The table below lists the mean nearest-neighbour distance and minimum optical phonon frequency of 21 crystals that contain oxygen, calculated with MACE-MPA-0+D3(BJ) in MACE 0.3.16.

| crystal | structure | mean nearest-neighbour distance (Å) | min. optical phonon at Γ (cm⁻¹) |
|---|---|---|---|
| TiGeO4 | F-43m | 1.7543 | -86.54 |
| ZrSiO4 | I-4m2 | 1.8374 | 115.51 |
| Na2ZnSiO4 | C222_1 | 1.8435 | 37.64 |
| AlInO3 | Cm | 1.9066 | 33.64 |
| LuYAl2O6 | I-42m | 1.9542 | -192.90 |
| ScGaO3 | R-3c | 1.9792 | -252.32 |
| SrAl2SnO6 | I-42m | 1.9896 | -247.84 |
| LuGaO3 | Imm2 | 2.0026 | -96.77 |
| Li3SbO4 | P-43m | 2.0105 | -133.31 |
| ZnCdO2 | P3m1 | 2.0337 | 62.41 |
| MgZn2SnO4 | P-42m | 2.0356 | 72.76 |
| MgSnO3 | R32 | 2.0470 | 189.63 |
| ZrHfO4 | P2_1/c | 2.0924 | 85.58 |
| Mg3ZnO4 | P4/mmm | 2.1064 | 139.15 |
| Ba3HfTi2O9 | Amm2 | 2.1104 | 82.71 |
| ZrTi2Pb3O9 | P4/mmm | 2.1419 | -195.12 |
| Sr2TaBiO6 | P2_1/c | 2.1429 | -148.70 |
| Sr2PbO4 | I4/mmm | 2.1944 | -65.78 |
| LaY2ScO6 | Cm | 2.1957 | -34.76 |
| CaZn3O4 | R-3m | 2.1964 | 88.41 |
| Zn3Pb5O8 | P4mm | 2.2064 | -134.88 |

Of the crystals listed, Zn3Pb5O8 has the largest mean nearest-neighbour distance, at 2.2064 Å, and TiGeO4 has the smallest, at 1.7543 Å. The mean nearest-neighbour distance and the minimum optical phonon frequency of these crystals show no evident connection. CaZn3O4 and Zn3Pb5O8 have nearly the same mean nearest-neighbour distance (2.1964 Å and 2.2064 Å), but their minimum optical phonon frequency differs clearly: 88.41 cm⁻¹ against -134.88 cm⁻¹.

In the table of phonon frequencies, a negative value denotes an imaginary frequency, which indicates that the structure is not stable in this form.